This table covers 9 silver-doped crystals. For each, it gives the substitution energy, maximum atomic spin moment, distance to the site's neighbours and change in volume per atom, calculated with r2SCAN in the unnamed plane-wave code.

```
crystal,crystal structure,defect,substitution energy (eV),max. spin moment of an atom (μB),mean distance to neighbours (Å),change in volume (%)
GeO2,P4_12_12,"Ag-doped, cell of 24 atoms",8.11,0.203,1.9579,5.07
MgS,P6_3mc,"Ag-doped, cell of 32 atoms",4.18,0.215,2.5248,0.30
ZnO,rock salt,"Ag-doped, cell of 32 atoms",3.71,0.311,2.2840,1.93
In2S3,R-3c,"Ag-doped, cell of 40 atoms",3.08,0.377,2.6090,-0.35
KZnF3,cubic perovskite,"Ag-doped, cell of 40 atoms",4.54,0.499,2.1692,2.96
MgTa2O6,P4_2/mnm,"Ag-doped, cell of 36 atoms",6.97,0.518,2.2374,2.04
VPt3,Cu3Au type,"Ag-doped, cell of 32 atoms",1.09,1.811,2.7800,0.42
FePt3,P4/mmm,"Ag-doped, cell of 32 atoms",0.84,3.625,2.7685,0.39
MnGa2Se4,I-4,"Ag-doped, cell of 35 atoms",2.19,4.407,2.6144,0.12
```

Crystals with a larger maximum atomic spin moment tend to have a lower substitution energy. An exception is Ag-doped MgTa2O6. Its maximum atomic spin moment of 0.518 μB is larger than the 0.311 μB of Ag-doped ZnO. Its substitution energy of 6.97 eV is higher than the 3.71 eV of Ag-doped ZnO. On average, the maximum atomic spin moment is 0.344 μB for the 3 crystals that contain oxygen. For the rest, it is 1.822 μB. Only neutral defects are considered. The pure elements serve as the reservoirs for exchanged atoms.